# Calculated bulk modulus and formation energy of crystals that contain silicon

For 13 crystals that contain silicon, the table gives the bulk modulus and formation energy as calculated with SevenNet-l3i5 in SevenNet.

```
crystal,bulk modulus (GPa),formation energy (eV/atom)
Si3GeO8 (Immm),258.24,-2.35
HfSiGe2O8 (P2),215.03,-2.27
ZrHfTi2Si8 (Cm),147.29,-0.61
Ta6Si2B (P-62m),213.04,-0.58
Co2NiPtSi8 (R3m),156.84,-0.46
CoNi3Si3Ge (Pm),173.40,-0.46
HfSi3Se8 (C2/m),46.42,-0.39
ZrTaW2Si4 (Pm),206.48,-0.35
Mo2SiC (P-6m2),194.15,-0.19
SiGe (Cm),78.45,0.01
Si3Sn5 (P-43m),47.02,0.14
Si5Sn3 (P-43m),52.71,0.17
Si5Sn2Pb (Pm),53.22,0.27
```

- A higher bulk modulus is, for the most part, accompanied by a lower formation energy.
- ZrTaW2Si4 and ZrHfTi2Si8 go against this tendency: ZrTaW2Si4 has the higher bulk modulus of the two (206.48 GPa against 147.29 GPa), yet its formation energy, -0.35 eV/atom, is higher than that of ZrHfTi2Si8, -0.61 eV/atom.
- The bulk modulus ranges from 46.42 GPa for HfSi3Se8 to 258.24 GPa for Si3GeO8.